# Crystals that contain oxygen and their maximum zone-centre phonon frequency without LO shift, density and mean nearest-neighbour distance

I ran CHGNet 0.3.0 calculations in the chgnet package for 10 crystals that contain oxygen. The table gives their maximum zone-centre phonon frequency without LO shift, density and mean nearest-neighbour distance.

```
crystal	structure	max. phonon at Γ, no LO shift (cm⁻¹)	density (g/cm³)	mean nearest-neighbour distance (Å)
CoCO3	R-3c	1092	4.068	1.467
Mn3SO6	R-3	773	4.402	1.857
MoTeO6	P4/mmm	913	4.670	1.919
SrFeCO2	P4/mmm	457	5.141	2.095
TiWO5	Amm2	778	5.510	1.910
CdO	zinc blende	316	6.223	2.233
LuCrFeO4	R3m	576	6.486	2.049
MgCdW2O8	P2	839	7.048	1.934
VIr2RuO8	Cmm2	613	8.523	1.971
NiBiO3	R3m	486	8.555	2.004
```

For mean nearest-neighbour distance, CdO is at the top with 2.233 Å. CoCO3 is at the bottom with 1.467 Å. Maximum zone-centre phonon frequency without LO shift and mean nearest-neighbour distance mostly move in opposite directions. Where the maximum zone-centre phonon frequency without LO shift is higher, the mean nearest-neighbour distance is usually smaller. Against this, MoTeO6 has a higher maximum zone-centre phonon frequency without LO shift than Mn3SO6 (913 cm⁻¹ against 773 cm⁻¹). Its mean nearest-neighbour distance, 1.919 Å, is larger than that of Mn3SO6, 1.857 Å.